Mean nearest-neighbour distance, formation energy, band gap and density in crystals that contain antimony

For 20 crystals that contain antimony, mean nearest-neighbour distance, formation energy, band gap and density were calculated with HSE06, using the unnamed plane-wave code. The results are collected below. The calculations say nothing about whether all of these crystals can be prepared. A number of them are purely hypothetical so far.

| crystal | structure | mean nearest-neighbour distance (Å) | formation energy (eV/atom) | band gap (eV) | density (g/cm³) |
|---|---|---|---|---|---|
| MgSn2Sb2 | R-3m | 2.96 | -0.106 | 0.00 | 5.9 |
| Ni4Sn2BiSb | I4/mmm | 2.59 | 0.084 | 0.00 | 9.2 |
| SnSb | Pmna | 3.04 | 0.139 | 0.00 | 7.1 |
| Gd4BiSbO4 | Pmmn | 2.51 | -2.747 | 0.00 | 8.2 |
| Gd4BiSbC4 | P4/mmm | 2.61 | 0.379 | 0.00 | 8.1 |
| Sc2BiSbS4 | C2 | 2.59 | -1.341 | 0.00 | 4.7 |
| InPd4Sn2Sb | I4/mmm | 2.73 | -0.361 | 0.00 | 9.1 |
| In2Au2SnSb | R3m | 2.87 | -0.125 | 0.00 | 9.6 |
| GeSb | Pmna | 2.84 | 0.310 | 0.00 | 6.8 |
| Gd2SbO2 | I4/mmm | 2.51 | -2.762 | 0.00 | 7.7 |
| LaZnAuSb2 | P3m1 | 2.79 | -0.712 | 0.20 | 7.7 |
| Ga6SbAs4P | P3m1 | 2.46 | -0.397 | 0.39 | 5.1 |
| Ge2Sb2O | Cmc2_1 | 2.15 | -0.239 | 0.49 | 5.1 |
| Al5Ga2InSb4As4 | P1 | 2.53 | -0.196 | 0.63 | 4.5 |
| Al2Ga3SbP4 | R3m | 2.39 | -0.494 | 0.65 | 3.8 |
| AlB2SbAsP | Cm | 2.14 | -0.013 | 0.99 | 4.4 |
| Al2B4Sb2AsP3 | Cm | 2.12 | -0.065 | 1.08 | 4.1 |
| Al6SbAs4P | P3m1 | 2.46 | -0.552 | 1.23 | 3.6 |
| GaAlSb2 | I-42d | 2.66 | -0.267 | 1.40 | 4.8 |
| Zn3Al3Sb2AsSe3 | Cm | 2.49 | -0.618 | 1.41 | 4.6 |

A larger band gap tends to come with a lower density. The trend does not always hold. LaZnAuSb2 has a larger band gap than Sc2BiSbS4 (0.20 eV against 0.00 eV), yet its density is higher: 7.7 g/cm³ compared with 4.7 g/cm³. A further case is GaAlSb2 against Al2Ga3SbP4. Although GaAlSb2 has the larger band gap (1.40 eV versus 0.65 eV), its density is higher, at 4.8 g/cm³ compared with 3.8 g/cm³ for Al2Ga3SbP4. Averaged over the 7 crystals that contain aluminium, the density is 4.3 g/cm³. For the remaining crystals it is 7.3 g/cm³.